Set: 11 crystals that contain carbon. Quantities: mean nearest-neighbour distance and density. Source: PBE calculations in the unnamed code.

```
crystal,structure,mean nearest-neighbour distance (Å),density (g/cm³)
LaB5C,P4mm,1.8080,4.963
VCr3C4,Pmmm,2.0432,6.125
TiNb4CN4,R3m,2.1807,7.576
TaNbC,P2_1/m,2.1946,11.247
Zr3Al2W3C4,P-3m1,2.3026,9.264
Zr2CN,C2/m,2.3113,6.869
La3Ti3Al2C2,P4mm,2.3642,5.196
Hf2SnC,P6_3/mmc,2.4854,11.542
Zr2SnC,P6_3/mmc,2.5145,7.159
Na4Mg2CS2,P4/mmm,2.6069,1.931
Y5Si3C,P6_3/mcm,2.7741,4.514
```

The density gives no useful guide to the mean nearest-neighbour distance for these crystals. The density spans from 1.931 g/cm³ for Na4Mg2CS2 to 11.542 g/cm³ for Hf2SnC. With PBE, calculated volumes tend to be a little larger than measured. The densities are then a little too low. Not every crystal here is known to be makeable. Some exist only on paper. These calculations do not settle that question.